The following table contains the calculated change in volume per atom, distance to the site's neighbours and density of states near the Fermi level for 9 point defects in crystals that contain platinum. All values were obtained with r2SCAN in the unnamed plane-wave code.

```
crystal    crystal structure                      defect  change in volume (%)  mean distance to neighbours (Å)  DOS within 0.4 eV of the Fermi level (states/eV per atom)
PtTeSe                  P3m1  In-doped, cell of 27 atoms                  3.62                           2.8320                                                      0.203
PdPtGe                    Pm  In-doped, cell of 27 atoms                  1.51                           2.7479                                                      0.251
Pt2Si                 I4/mmm                    12.5% Zn                  0.70                           2.7198                                                      0.321
Al2Pt           antifluorite  Fe-doped, cell of 48 atoms                 -0.34                           2.5065                                                      0.388
Y3Pt4                    R-3  Ag-doped, cell of 28 atoms                  0.50                           2.9254                                                      0.442
Mn3Co3Pt2               P4mm                      25% Au                  0.96                           2.6695                                                      0.608
PtRu2                   Immm  Mn-doped, cell of 27 atoms                  0.05                           2.7140                                                      0.854
Pt3Ru5                  Pmm2                    8.33% Au                  0.48                           2.7679                                                      1.094
PtRh                    R-3m                    6.25% Ni                 -0.92                           2.6931                                                      1.536
```

With 1.536 states/eV per atom, PtRh with 6.25% Ni showed the highest density of states near the Fermi level of all entries. At the other end, the density of states near the Fermi level of In-doped PtTeSe was 0.203 states/eV per atom. The density of states near the Fermi level tended to be lower where the change in volume per atom was larger, with some exceptions. For Mn3Co3Pt2 with 25% Au and Fe-doped Al2Pt, the relation was reversed: Mn3Co3Pt2 with 25% Au had the larger change in volume per atom (0.96 %, compared with -0.34 %), yet its density of states near the Fermi level (0.608 states/eV per atom) was higher than that of Fe-doped Al2Pt (0.388 states/eV per atom).